The table lists maximum zone-centre phonon frequency without LO shift, minimum optical phonon frequency, density and elastic constant C12 for 9 crystals that contain silicon, all calculated with PBEsol in Quantum ESPRESSO 7.5.

```
crystal            max. phonon at Γ, no LO shift (cm⁻¹)  min. optical phonon at Γ (cm⁻¹)  density (g/cm³)  C12 (GPa)
HfPtRuSi2 (I-4m2)                                575.86                             83.1           11.603      166.1
TaSiC2 (R-3m)                                    747.77                            161.2            9.997      171.8
LaRu2Si2 (I4/mmm)                                397.72                            124.2            7.598      129.3
ZrSiO (P4/nmm)                                   514.91                            153.8            5.763      114.3
SrCu2Si2 (I4/mmm)                                348.02                             93.8            5.359       32.5
SiGe9 (I-4m2)                                    387.92                             61.3            5.036       19.1
Si4SnC5 (I-4)                                    818.04                            225.1            4.295       94.0
Si3P4 (P-43m)                                    505.97                            142.5            2.718       47.1
TiSiO4 (I-4)                                    1073.28                             25.4            1.893       76.8
```

A tendency showed between density and elastic constant C12: the two mostly rose together. SiGe9 and TiSiO4 did not fit the tendency. SiGe9 had the higher density, 5.036 g/cm³ against 1.893 g/cm³, and still the lower elastic constant C12, 19.1 GPa against 76.8 GPa.